### Maximum gap near the Fermi level and maximum atomic spin moment for a set of point defects in crystals that contain nitrogen

The table below lists the maximum gap near the Fermi level and maximum atomic spin moment of 8 point defects in crystals that contain nitrogen, all of which were calculated with optB88-vdW in SIESTA. Before these calculations, the crystal structures had been relaxed with r2SCAN.

```
crystal	crystal structure	defect	max. gap near the Fermi level (eV)	max. spin moment of an atom (μB)
Si3Ge2SnN8	Pm	Cr-doped, cell of 28 atoms	0.74	1.78
YAlGa4N6	Cm	Ga vacancy (site 2 of 2), cell of 35 atoms	1.51	0.61
Hf3N4	I-43d	N interstitial, cell of 29 atoms	0.97	0.24
Y2CN2O2	P6_3/mmc	B-doped, cell of 42 atoms	3.70	0.34
Al5GaN6	R3	16.7% C	2.70	0.44
Mg3MoN4	Pmn2_1	Ga-doped, cell of 32 atoms	2.81	0.19
MnCN2	R-3m	P-doped, cell of 32 atoms	0.58	4.45
Si3N4	Fd-3m	3.12% C	2.64	0.43
```

The table suggests that a larger maximum atomic spin moment goes, more often than not, with a smaller maximum gap near the Fermi level. The comparison between Al5GaN6 with 16.7% C and the N interstitial in Hf3N4 runs the other way. Although the maximum atomic spin moment of Al5GaN6 with 16.7% C is larger, at 0.44 μB against 0.24 μB, its maximum gap near the Fermi level is larger, at 2.70 eV against 0.97 eV. Among these crystals, B-doped Y2CN2O2 has the largest maximum gap near the Fermi level, at 3.70 eV, while P-doped MnCN2 has the smallest, at 0.58 eV.